Unnamed-code calculations with r2SCAN+rVV10 gave the maximum atomic spin moment and band gap of the 13 crystals that contain oxygen in the table. Relaxation of the structures had been done earlier, with r2SCAN. The mean atomic mass is taken from the formula, not computed.

```
crystal                    max. spin moment of an atom (μB)  band gap (eV)  mean atomic mass (u)
LaMnSbO (P4/nmm)                                      4.071            0.7                 82.90
LaMnAsO (P4/nmm)                                      3.905            1.0                 71.19
LaMnPO (P4/nmm)                                       3.720            1.0                 60.21
LaMnO3 (R-3c)                                         3.554            0.0                 48.37
BaFeO3 (cubic perovskite)                             3.406            0.0                 48.23
Sr2MnO3 (Immm)                                        3.216            0.0                 46.36
SrFeO3 (cubic perovskite)                             3.298            0.0                 38.29
TiCoO3 (R-3)                                          2.530            1.0                 30.96
Cr2GeO4F2 (Pnma)                                      2.387            2.4                 30.96
V2GeO4F2 (Pnma)                                       1.521            0.0                 30.72
VO2 (Pnma)                                            0.919            0.0                 27.65
LiCr3O8 (Pnnm)                                        2.300            1.3                 24.24
MnHO2 (Pmn2_1)                                        3.312            0.3                 21.99
```

The largest maximum atomic spin moment belongs to LaMnSbO, at 4.071 μB, and the smallest maximum atomic spin moment to VO2, at 0.919 μB. Crystals with a larger maximum atomic spin moment tend to have a higher mean atomic mass.

Not every pair fits. Although the maximum atomic spin moment of MnHO2 is larger than that of Cr2GeO4F2 (3.312 μB, 2.387 μB), its mean atomic mass, 21.99 u, is lower than the 30.96 u of Cr2GeO4F2. The series LaMnPO 3.720 μB, LaMnAsO 3.905 μB, LaMnSbO 4.071 μB shows the maximum atomic spin moment increasing steadily as the changing element moves down its group. If the table is split, the 6 crystals that contain manganese come to a mean maximum atomic spin moment of 3.630 μB, the rest to 2.337 μB.